The following table holds results for 14 crystals that contain hafnium, namely their elastic constant C12, elastic constant C11 and minimum optical phonon frequency. These were computed with MACE-MPA-0 in MACE 0.3.16.

| crystal | structure | C12 (GPa) | C11 (GPa) | min. optical phonon at Γ (cm⁻¹) |
|---|---|---|---|---|
| HfNb4C5 | R-3m | 185.87 | 544.84 | 93.90 |
| HfW5N6 | P-31m | 364.79 | 645.88 | 86.31 |
| Mg2HfTiO6 | R3 | 122.00 | 294.59 | 159.95 |
| HfTiNb2O8 | I-42m | 157.85 | 362.60 | 43.84 |
| HfBe2Co | Heusler | 154.87 | 105.96 | 131.58 |
| Hf5NbC4 | P-3m1 | 103.44 | 342.11 | -31.08 |
| HfTa2N3 | P-6 | 236.43 | 375.20 | 62.26 |
| HfSi7C8 | R3m | 134.22 | 357.16 | 21.35 |
| ZrHfB2 | P4/mmm | 152.86 | 259.98 | 114.85 |
| Hf2Al3Rh | R-3m | 84.86 | 233.81 | 78.38 |
| HfSi2PbO8 | I-4m2 | 57.23 | 310.17 | 117.58 |
| Hf3CN2 | I4/mmm | 191.46 | 520.42 | 109.95 |
| HfNb5N6 | P-31m | 261.04 | 559.20 | 121.02 |
| Hf2Ta3Nb2C7 | I4mm | 233.46 | 610.29 | 70.03 |

The elastic constant C12 mostly follows the elastic constant C11, so that a higher elastic constant C11 tends to come with a higher elastic constant C12. HfBe2Co and Hf5NbC4 are one counterexample. The elastic constant C11 of Hf5NbC4 (342.11 GPa) is higher than that of HfBe2Co (105.96 GPa), but the elastic constant C12 of Hf5NbC4 (103.44 GPa) is lower than that of HfBe2Co (154.87 GPa). Another case that does not follow the tendency is HfNb4C5 compared with HfTa2N3. With 544.84 GPa, HfNb4C5 has the higher elastic constant C11 of the two, against 375.20 GPa for HfTa2N3, but its elastic constant C12 of 185.87 GPa is lower than the 236.43 GPa found for HfTa2N3. The 4 crystals that contain nitrogen have a mean elastic constant C12 of 263.43 GPa, against 138.67 GPa for the rest. The highest elastic constant C12 in the table belongs to HfW5N6 (364.79 GPa), and the lowest to HfSi2PbO8 (57.23 GPa). Negative entries in the phonon frequency table represent imaginary frequencies. Where such a value appears, the structure is not stable in the form given. Calculations of this kind do not show whether all of these crystals can be made, and some of them exist only on paper.